## Computed effective electron mass, minimum direct gap and effective hole mass for crystals with the rock-salt structure

I've put the effective electron mass, minimum direct gap and effective hole mass of 8 crystals with the rock-salt structure into the table below. The figures come from GLLB-SC calculations run in GPAW. For the geometries, I used structures that had been relaxed with PBEsol beforehand. Just to be clear, the mean atomic masses are not computed results but are simply derived from the formulae.

| crystal | electron mass (mₑ) | minimum direct gap (eV) | hole mass (mₑ) | mean atomic mass (u) |
|---|---|---|---|---|
| LiF | 0.900 | 15.003 | 1.1 | 12.97 |
| CaO | 0.628 | 7.596 | 0.8 | 28.04 |
| CaS | 0.434 | 5.349 | 0.6 | 36.07 |
| CaSe | 0.399 | 4.882 | 0.5 | 59.52 |
| CsF | 0.438 | 10.616 | 2.7 | 75.95 |
| BaS | 0.456 | 4.483 | 0.7 | 84.70 |
| SrTe | 0.363 | 4.047 | 0.4 | 107.61 |
| BaSe | 0.422 | 4.128 | 0.5 | 108.15 |

If you compare two crystals, the one with the larger effective hole mass usually has the larger minimum direct gap as well. There are exceptions, such as CsF compared with LiF. The effective hole mass is larger for CsF, at 2.7 mₑ rather than 1.1 mₑ, and yet the minimum direct gap is smaller, at 10.616 eV rather than 15.003 eV.